The table gives calculated basal-plane thermal expansion coefficient at 300 K, minimum optical phonon frequency and entropy at 298 K for 14 crystals of space group R-3m. The calculations were done in UPET at the PET-OMAD-S level.

| crystal | basal-plane thermal expansion coefficient at 300 K (×10⁻⁶/K) | min. optical phonon at Γ (cm⁻¹) | entropy at 298 K (J/(K·mol of atoms)) |
|---|---|---|---|
| Al4C3 | 6 | 158.74 | 13 |
| Rh | 6 | 131.54 | 30 |
| LuTlS2 | 6 | 43.05 | 45 |
| YScIn2N4 | 9 | 89.72 | 22 |
| ScAlIn2N4 | 10 | 95.33 | 19 |
| CaHgO2 | 11 | 120.83 | 27 |
| KTlO2 | 13 | 101.20 | 29 |
| GaSb | 15 | 31.21 | 40 |
| Mg2PI | 16 | 29.45 | 35 |
| LiYTe2 | 20 | 93.43 | 40 |
| Sr2IN | 21 | 61.19 | 38 |
| YTlTe2 | 26 | 45.01 | 50 |
| PbSnS2 | 31 | 42.53 | 44 |
| K3Cu3P2 | 55 | 74.41 | 39 |

In general, the entropy at 298 K goes down as the minimum optical phonon frequency goes up, although not in every case. YTlTe2 and Mg2PI depart from this pattern. The minimum optical phonon frequency is higher for YTlTe2 (45.01 cm⁻¹) than for Mg2PI (29.45 cm⁻¹), yet the entropy at 298 K of YTlTe2, at 50 J/(K·mol of atoms), is higher than the 35 J/(K·mol of atoms) found for Mg2PI. Of all the crystals in the table, Al4C3 has the highest minimum optical phonon frequency (158.74 cm⁻¹) and Mg2PI the lowest (29.45 cm⁻¹).